**Results for crystals that contain carbon: volume per atom and density**

Listed below are 12 crystals that contain carbon together with their volume per atom and density. Each value comes from a calculation with PBE in VASP 6.6.1.

| crystal | structure | volume per atom (Å³) | density (g/cm³) |
|---|---|---|---|
| Hf4C | R-3m | 19.1 | 12.60 |
| ZrHf2C3 | P-3m1 | 12.7 | 10.54 |
| Ni2C | rutile | 9.7 | 7.38 |
| Nb3C2 | Pm-3m | 14.5 | 6.92 |
| CdSb2C | P3m1 | 24.7 | 6.18 |
| Nb2C3 | Pm-3m | 13.1 | 5.62 |
| BaC5 | P6/mmm | 10.8 | 5.04 |
| Zr3C2 | P-62m | 25.1 | 3.95 |
| KTe2C4 | P6/mmm | 21.0 | 3.87 |
| Sc3C | Cu3Au type | 16.2 | 3.75 |
| MgSc2C2 | P4/mmm | 18.6 | 2.48 |
| LiC2 | Cmmm | 13.2 | 1.30 |

Of the crystals in the table, Zr3C2 has the largest volume per atom, at 25.1 Å³, and Ni2C has the smallest, at 9.7 Å³. Knowing the density of a crystal in this table says little about its volume per atom. The relation used here is simple. Density is the mean atomic mass divided by the volume per atom, and with u and Å³ as units the conversion factor to g/cm³ is 1.6605.

Compared with measurement, PBE generally overestimates volumes by a small amount and so underestimates densities.